For 8 crystals of space group I-42m that contain sulfur, the band gaps were calculated with LDA using Quantum ESPRESSO, and the results are collected in the table below. Prior to these calculations, all structures had been relaxed using PBEsol. Of the quantities tabulated, only the mean atomic mass is obtained from the formula rather than calculated. Calculated band gaps from LDA generally fall short of measured ones. Calculations of this sort leave open whether each of these crystals can be made. Some have so far existed only on paper.

<table>
<tr><th>crystal</th><th>band gap (eV)</th><th>mean atomic mass (u)</th></tr>
<tr><td>CsAg2PS4</td><td>1.0</td><td>63.48</td></tr>
<tr><td>Zr3HfS8</td><td>0.8</td><td>59.05</td></tr>
<tr><td>K2CdSiS4</td><td>1.3</td><td>43.37</td></tr>
<tr><td>CdAg2SiS4</td><td>0.8</td><td>60.56</td></tr>
<tr><td>NaAg2PS4</td><td>1.4</td><td>49.74</td></tr>
<tr><td>TiCdCu2S4</td><td>0.6</td><td>51.95</td></tr>
<tr><td>Na2CdSiS4</td><td>1.6</td><td>39.34</td></tr>
<tr><td>Hg4TeS3</td><td>0.0</td><td>128.27</td></tr>
</table>

Crystals with a larger band gap tend, on the whole, to have a lower mean atomic mass. CsAg2PS4 and TiCdCu2S4 illustrate an exception: the band gap of CsAg2PS4 (1.0 eV) is larger than that of TiCdCu2S4 (0.6 eV), but the mean atomic mass of CsAg2PS4 (63.48 u) is higher than that of TiCdCu2S4 (51.95 u). A mean band gap of 1.2 eV is found for the 3 crystals that contain silicon, and one of 0.8 eV for those that do not.